The following table summarises calculated distance to the site's neighbours and density of states near the Fermi level for 12 point defects in crystals that contain tellurium, obtained with HSE06 in the unnamed code.

| crystal | crystal structure | defect | mean distance to neighbours (Å) | DOS within 0.4 eV of the Fermi level (states/eV per atom) |
|---|---|---|---|---|
| La4InTe3 | I4/mmm | Ga-doped, cell of 32 atoms | 3.1460 | 0.33 |
| GeSn2Te4 | P-1 | Al-doped, cell of 35 atoms | 2.8758 | 0.30 |
| ZrTe | WC type | Ta-doped, cell of 36 atoms | 2.8583 | 0.25 |
| GaTe | rock salt | I-doped, cell of 32 atoms | 3.0531 | 0.36 |
| Hf5Te4 | I4/m | P-doped, cell of 27 atoms | 2.6832 | 0.46 |
| PdTe | NiAs type | Cl-doped, cell of 32 atoms | 2.8839 | 0.42 |
| Zr5Te4 | I4/m | 10% Ta | 3.0880 | 0.43 |
| PdTe2 | CdI2 type | Cu-doped, cell of 27 atoms | 2.7227 | 0.38 |
| NbTe2 | C2/m | Bi-doped, cell of 27 atoms | 2.9259 | 0.34 |
| PtTe2 | CdI2 type | Cl-doped, cell of 27 atoms | 2.7454 | 0.30 |
| Ta5Te2 | – | Sb-doped, sheet, cell of 28 atoms | 3.1186 | 0.44 |
| InTe | rock salt | Bi-doped, cell of 32 atoms | 3.1427 | 0.40 |

The density of states near the Fermi level and the distance to the site's neighbours do not appear to be related in any consistent way for these crystals.